### Results for films with (0001) faces: band gap, electron affinity and ionisation energy

Scope: 12 films with (0001) faces. Quantities: band gap, electron affinity and ionisation energy. Method: PBE, run in CP2K.

```
crystal	crystal structure	film	band gap (eV)	electron affinity (eV)	ionisation energy (eV)
LuF3(0001)	P-3c1	6.8 Å	6.622	2.240	8.86
LiTaO3(0001)	R-3	4.8 Å	4.500	2.210	6.71
AlGaO3(0001)	R-3	8.9 Å	3.482	3.130	6.61
AlN(0001)	P6_3/mmc	18.8 Å	3.379	1.839	5.22
Y2O3(0001)	R-3c	10.1 Å	2.440	1.016	3.46
SnO2(0001)	P3_121	6.4 Å	1.458	6.788	8.25
In2O3(0001)	R-3c	4.9 Å	1.156	4.559	5.72
In2Rh4S9(0001)	–	8 Å, In at the surface	1.016	4.187	5.20
Si(0001)	P6_3/mmc	19.1 Å, H-capped	0.856	3.626	4.48
Na3P(0001)	P6_3/mmc	8.8 Å	0.489	2.156	2.65
Rh2O3(0001)	R-3c	18.7 Å	0.447	4.527	4.97
Rh4Ir2S9(0001)	–	8 Å, Ir at the surface	0.164	5.045	5.21
```

Of all entries, LuF3(0001) has the highest ionisation energy (8.86 eV). The lowest belongs to Na3P(0001) (2.65 eV). Sorting by band gap shows a tendency: a larger band gap is usually paired with a higher ionisation energy. Y2O3(0001) departs from the tendency relative to Rh4Ir2S9(0001): a larger band gap (2.440 eV against 0.164 eV) with a lower ionisation energy (3.46 eV against 5.21 eV).